In this example we look at 12 point defects in crystals that contain nitrogen. For each of them the table gives the change in volume per atom, maximum gap near the Fermi level and distance to the site's neighbours, all calculated with PBEsol using the unnamed plane-wave code.

```
crystal,crystal structure,defect,change in volume (%),max. gap near the Fermi level (eV),mean distance to neighbours (Å)
SiGeN2O,P2_1,"B-doped, cell of 30 atoms",-2.5,3.5,1.549
Mg2InSbN4,Pmn2_1,"As-doped, cell of 32 atoms",-2.1,1.2,1.827
ZrHf2N4,R3m,6.25% O,-0.2,0.7,2.209
AlN,wurtzite,4.17% O,0.8,3.8,1.956
MgGa2SiN4,I-42m,"Ge-doped, cell of 40 atoms",0.8,2.6,1.912
GaN,I-4m2,"O-doped, −2.4% biaxial strain in the (001) plane, cell of 32 atoms",0.8,1.5,2.004
Sc2InN3,P-3m1,"C-doped, cell of 24 atoms",1.0,0.7,2.278
Si2N2O,Cmc2_1,"Se-doped, cell of 60 atoms",1.1,4.5,2.220
Zn2PN3,Cmc2_1,"Ge-doped, cell of 36 atoms",1.8,2.5,1.843
ScGaN2,R-3m,25% Ca,2.9,1.6,2.291
Sc6InN7,C2/m,"S-doped, cell of 28 atoms",3.7,0.4,2.449
CuBC4N4,P-43m,"Pb-doped, cell of 40 atoms",5.4,1.9,2.528
```

If we sort the table by distance to the site's neighbours, Pb-doped CuBC4N4 comes out on top with 2.528 Å, and B-doped SiGeN2O sits at the bottom with 1.549 Å. There is a clear trend between the change in volume per atom and the distance to the site's neighbours. On the whole, the crystals with a larger change in volume per atom also show a larger distance to the site's neighbours.

The comparison of Ge-doped Zn2PN3 with ZrHf2N4 with 6.25% O goes against the trend. Although Ge-doped Zn2PN3 has the larger change in volume per atom of the two, 1.8 % rather than -0.2 %, its distance to the site's neighbours is smaller: 1.843 Å against 2.209 Å. Averaged over the 3 crystals that contain scandium, the distance to the site's neighbours is 2.339 Å. For all the other crystals, the average is 2.005 Å.